The formation energies of crystals of space group Cmme that contain oxygen

I ran PBE+U calculations in VASP 6.6.1 for 14 crystals of space group Cmme that contain oxygen, and the table below gives the formation energies that came out of them. Unlike the other columns, the mean atomic mass was not calculated but simply taken from the formula.

```
crystal    mean atomic mass (u)  formation energy (eV/atom)
LaMnGe2O7                    41                       -2.54
TmVSi2O7                     35                       -3.23
ScMnGe2O7                    32                       -2.50
Ca2CoO3F                     29                       -2.75
SmFeB3O7                     29                       -2.88
MnAl3GaO7                    26                       -2.65
SrFeB3O7                     24                       -2.77
SrVB3O7                      24                       -2.97
MnGaB3O7                     22                       -2.53
MnNiB3O7                     22                       -2.29
CaCoB3O7                     20                       -2.69
CaVB3O7                      20                       -2.95
MgNiB3O7                     19                       -2.42
MgVB3O7                      18                       -2.73
```

As far as this table goes, the mean atomic mass shows no clear dependence on the formation energy. Take MgVB3O7 -2.73 eV/atom, CaVB3O7 -2.95 eV/atom, SrVB3O7 -2.97 eV/atom, where one element moves down its group and the rest stay the same. The formation energy goes down at every step. Averaged over the 4 crystals that contain vanadium, the formation energy is -2.97 eV/atom, compared with -2.60 eV/atom for the rest.